The band gaps of 8 crystals that contain tellurium were calculated with AM05 in Elk and are tabulated below. The crystal structures were relaxed beforehand with PBEsol. Unlike the other quantities, the mean atomic mass is taken from the formula rather than calculated.

| crystal | structure | band gap (eV) | mean atomic mass (u) |
|---|---|---|---|
| LaTe | rock salt | 0.00 | 133 |
| CdTe | zinc blende | 0.72 | 120 |
| ZnIn2Te4 | I-4 | 0.92 | 115 |
| Zr6TiTe2 | P-62m | 0.00 | 94 |
| NiTe | NiAs type | 0.00 | 93 |
| MgZnTe2 | P-4m2 | 1.62 | 86 |
| Be4Te3S | P-43m | 1.76 | 56 |
| Be2TeS | P-4m2 | 1.54 | 44 |

The mean atomic mass broadly runs against the band gap: crystals whose band gap is larger mostly have a lower mean atomic mass. The tendency does not hold for CdTe and Zr6TiTe2: the band gap of CdTe is larger (0.72 eV against 0.00 eV), while its mean atomic mass is higher (120 u against 94 u).